The values in the table are not measured but calculated: minimum direct gaps for 10 crystals of space group C2/m that contain silicon, obtained with G0W0@PBE in VASP. The atomic positions and cell shapes come from an earlier relaxation with PBEsol. The mean atomic mass is not a result of the calculations. It follows directly from the chemical formula.

\begin{tabular}{lrr}
\hline
crystal & mean atomic mass (u) & minimum direct gap (eV) \\
\hline
HfSi2GeO8 & 36.27 & 5.429 \\
ZnSiO3 & 28.29 & 5.151 \\
Si2GeSnO8 & 31.29 & 4.773 \\
Hf3SiO8 & 57.63 & 4.388 \\
Zr3SiO8 & 35.81 & 4.061 \\
Cs2SiSe3 & 88.47 & 3.941 \\
Ti3SiO8 & 24.97 & 2.893 \\
Si2GePbO8 & 38.67 & 2.700 \\
Si2Ge & 42.93 & 1.557 \\
Si & 28.09 & 1.002 \\
\hline
\end{tabular}

Knowing the mean atomic mass of a crystal here tells us little about its minimum direct gap. Going down the group, the minimum direct gap rises at each step: Ti3SiO8 2.893 eV, Zr3SiO8 4.061 eV, Hf3SiO8 4.388 eV. The mean atomic mass is 28.29 u for ZnSiO3 and 28.09 u for Si, nearly the same. The minimum direct gap, however, is 5.151 eV for the first and 1.002 eV for the second. The largest minimum direct gap in the table is that of HfSi2GeO8, at 5.429 eV. At the other end stands Si, with 1.002 eV.